**Crystals of space group Amm2: shear modulus and volume per atom**

For 12 crystals of space group Amm2, the table gives the shear modulus and volume per atom as calculated in SevenNet at the SevenNet-0 level.

| crystal | shear modulus (GPa) | volume per atom (Å³) |
|---|---|---|
| CaHf2PbO6 | 63 | 13.92 |
| ZrNbSi4 | 53 | 16.08 |
| Zr2VRu3Si3 | 46 | 15.34 |
| ScTaPb2O6 | 42 | 14.25 |
| ZrHfS3O | 41 | 19.84 |
| Nb3CoPd2Ge3 | 33 | 15.65 |
| Ga4As3P | 29 | 22.94 |
| ZrHf3Se8 | 17 | 23.57 |
| KTiSn2O6 | 14 | 19.82 |
| Cu3Ag3Sn2 | 13 | 16.99 |
| HgSn3Te3Se | 13 | 31.66 |
| BaSrO4 | 11 | 20.07 |

Of all entries, HgSn3Te3Se has the largest volume per atom (31.66 Å³) and CaHf2PbO6 the smallest volume per atom (13.92 Å³). Crystals with a larger volume per atom mostly have a lower shear modulus. Ga4As3P and Cu3Ag3Sn2 run counter to this tendency. The volume per atom of Ga4As3P (22.94 Å³) exceeds that of Cu3Ag3Sn2 (16.99 Å³), whereas the shear modulus of Ga4As3P (29 GPa) is higher than that of Cu3Ag3Sn2 (13 GPa). For the 3 entries that contain tin, the mean volume per atom comes to 22.82 Å³. The other entries average 17.96 Å³.